## Table: band gaps, crystals of space group P2_1/c

Table of band gaps, calculated with WC in Quantum ESPRESSO, covering 6 crystals of space group P2_1/c. The crystal structures used here come from relaxations done with PBEsol. Mean atomic mass comes straight from the formula, not from the calculations.

| crystal | band gap (eV) | mean atomic mass (u) |
|---|---|---|
| HfO2 | 4.0 | 70 |
| RbAuBr4 | 1.5 | 100 |
| Pd7Se2 | 0.0 | 100 |
| ZrO2 | 3.6 | 41 |
| RbTlBr4 | 0.9 | 102 |
| TiO2 | 2.2 | 27 |

Of all entries, HfO2 shows the largest band gap (4.0 eV) and Pd7Se2 the smallest (0.0 eV). The band gap broadly runs against the mean atomic mass: a higher mean atomic mass usually comes with a smaller band gap. HfO2 goes against this: its mean atomic mass is higher than that of TiO2 (70 u against 27 u), yet its band gap of 4.0 eV is larger than the 2.2 eV of TiO2. Moving one element down its group gives TiO2 2.2 eV, ZrO2 3.6 eV, HfO2 4.0 eV, a rise in the band gap at every step. Mean band gap: 3.3 eV for the 3 crystals that contain oxygen, 0.8 eV for the rest. Band gaps from WC are usually smaller than measured ones.